Computed formation energy, density of states near the Fermi level and Fermi velocity of selected crystals that contain phosphorus

Calculations with PW91 in SIESTA 5.4.2 supplied the formation energy, density of states near the Fermi level and Fermi velocity shown below for 8 crystals that contain phosphorus. Unlike the other columns, the mean atomic mass comes from the formula rather than from the calculations.

```
crystal,mean atomic mass (u),formation energy (eV/atom),DOS within 0.2 eV of the Fermi level (states/eV per atom),mean Fermi velocity (×10⁵ m/s)
BaHfPCl (R3m),95.6,-1.3125,0.3,2.6
Co2PI (P-6m2),68.9,0.0476,0.9,2.8
Mn2PI (P-6m2),66.9,-0.1607,0.6,2.9
NbP (rock salt),61.9,-0.6561,0.8,6.5
BaZrPCl (R3m),73.7,-1.4284,0.4,2.3
AlP2 (P6/mmm),29.6,0.3512,0.4,11.5
ScGaP2 (R-3m),44.2,-0.6276,0.3,4.8
In2AsP (R-3m),83.9,-0.0377,0.6,6.6
```

In this table the highest Fermi velocity belongs to AlP2 (11.5 ×10⁵ m/s) and the lowest to BaZrPCl (2.3 ×10⁵ m/s). There is a general tendency for the Fermi velocity to be higher in crystals with a higher formation energy. The tendency does not hold for Co2PI and NbP. With a formation energy of 0.0476 eV/atom, Co2PI exceeds NbP (-0.6561 eV/atom), while its Fermi velocity of 2.8 ×10⁵ m/s is lower than the 6.5 ×10⁵ m/s of NbP.